# Results for crystals that contain phosphorus: elastic constant C44, maximum zone-centre phonon frequency without LO shift, Grüneisen parameter and transverse speed of sound

The table below lists the elastic constant C44, maximum zone-centre phonon frequency without LO shift, Grüneisen parameter and transverse speed of sound of 15 crystals that contain phosphorus. All values were calculated with PET-OMAD-S in UPET.

```
crystal	structure	C44 (GPa)	max. phonon at Γ, no LO shift (cm⁻¹)	Grüneisen parameter at 300 K	transverse speed of sound (km/s)
AlBPN	P3m1	69	823.71	0.7	5.8
Li3P	P6_3/mmc	24	484.55	1.1	4.8
GaB2P3	P3m1	44	745.73	0.6	4.2
Ga2BP3	P3m1	53	710.13	0.6	3.8
Al3InP4	I-42m	50	437.38	0.4	3.5
AlGa3P4	R3m	39	439.00	0.6	3.5
MgGeP2	I-42d	41	374.43	0.5	3.2
SrCuP	P6_3/mmc	42	266.89	1.0	3.1
NaSrP	P-62m	32	245.33	1.4	3.0
KZnP	P6_3/mmc	17	321.93	1.1	2.9
Al2SbP	R-3m	44	310.29	2.5	2.8
In4SbP3	P-43m	36	297.48	0.8	2.3
GaIn3As3P	R3m	24	313.42	0.7	2.3
KSnP	P6_3mc	17	302.30	0.4	2.2
Sr2PI	R-3m	17	216.75	1.6	2.1
```

In this table, a higher elastic constant C44 mostly goes along with a higher transverse speed of sound. One exception is Al2SbP compared with Li3P: its elastic constant C44 is higher, 44 GPa against 24 GPa, but its transverse speed of sound of 2.8 km/s is lower than the 4.8 km/s of Li3P.